Ionisation energy, band gap, electron affinity and surface energy computed for films with (11-20) faces

For 15 films with (11-20) faces, the ionisation energy, band gap, electron affinity and surface energy given below were obtained from PBE calculations performed with Quantum ESPRESSO 7.5.

```
crystal,crystal structure,film,ionisation energy (eV),band gap (eV),electron affinity (eV),surface energy (J/m²)
K4NaCl5(11-20),R-3m,6.6 Å,5.71,4.070,1.64,0.26
LuYO3(11-20),P3m1,5.4 Å,3.96,2.276,1.69,1.48
CaZrPN(11-20),R3m,3.5 Å,4.43,1.711,2.72,0.71
ZnS(11-20),P6_3mc,3.8 Å,6.22,2.992,3.23,0.30
ZnBeO2(11-20),P3m1,4.5 Å,6.20,2.646,3.55,0.69
HfAl2CdO6(11-20),P-3m1,3.4 Å,6.48,2.834,3.65,0.42
Al2Ga3As5(11-20),R3m,4.1 Å,5.38,1.728,3.65,0.49
ZnSe(11-20),wurtzite,8.1 Å,5.87,2.065,3.80,0.26
GaP(11-20),wurtzite,9.7 Å,5.47,1.596,3.88,0.65
CsSbF6(11-20),R-3,4.1 Å,9.29,5.329,3.96,0.07
VTlC2(11-20),R3m,5.2 Å,4.46,0.171,4.28,1.18
SiC(11-20),P-6m2,7.7 Å,5.24,0.906,4.34,1.77
CdHgTeSe(11-20),R3m,9.1 Å,5.31,0.946,4.37,0.15
Mg2ZnCdO4(11-20),R3m,7.8 Å,5.81,1.333,4.47,1.27
B2SbAs(11-20),R3m,7.2 Å,4.98,0.381,4.60,1.16
```

There is a tendency for the ionisation energy to increase along with the band gap: crystals with a larger band gap mostly have a higher ionisation energy. Not all crystals follow this pattern. The band gap is larger for LuYO3(11-20) (2.276 eV) than for CdHgTeSe(11-20) (0.946 eV), whereas the ionisation energy of LuYO3(11-20) (3.96 eV) is lower than that of CdHgTeSe(11-20) (5.31 eV). Of all entries, CsSbF6(11-20) shows the highest ionisation energy, 9.29 eV, and LuYO3(11-20) the lowest, 3.96 eV.